The table lists minimum direct gap, bulk modulus, refractive index and transverse speed of sound for 11 crystals of three elements, calculated with PBEsol in VASP.

| crystal | structure | minimum direct gap (eV) | bulk modulus (GPa) | long-wavelength refractive index | transverse speed of sound (km/s) |
|---|---|---|---|---|---|
| RuSO | Pmn2_1 | 1.354 | 219.19 | 3.63 | 4.01 |
| K2HF | P4/mmm | 3.917 | 23.04 | 1.55 | 2.67 |
| Cs2HgSe | Heusler | 1.866 | 16.38 | 2.59 | 1.18 |
| CsLiS | P4/nmm | 2.483 | 22.54 | 2.09 | 2.00 |
| MgHf2O5 | Cmcm | 4.841 | 160.82 | 1.94 | 3.01 |
| TeSO6 | R-3 | 1.464 | 136.62 | 2.52 | 5.02 |
| Mg3BiH3 | Pm-3m | 1.403 | 37.21 | 2.76 | 2.71 |
| CdAl2O4 | spinel | 2.740 | 187.41 | 1.94 | 3.66 |
| Li2SnO3 | Cmc2_1 | 2.082 | 60.34 | 1.90 | 2.54 |
| Mg4Te3S | Cm | 1.810 | 39.01 | 2.32 | 1.85 |
| Cs2GeCl6 | Fm-3m | 2.177 | 11.64 | 1.73 | 1.35 |

The highest refractive index belongs to RuSO (3.63), the lowest to K2HF (1.55). As a rule, where the minimum direct gap is larger, the refractive index is lower. Compare MgHf2O5 with Cs2GeCl6: the minimum direct gap of MgHf2O5 is larger at 4.841 eV (against 2.177 eV), but its refractive index of 1.94 is higher than the 1.73 of Cs2GeCl6. Averaged over the 4 crystals that contain sulfur, the refractive index is 2.64. The others average 2.06.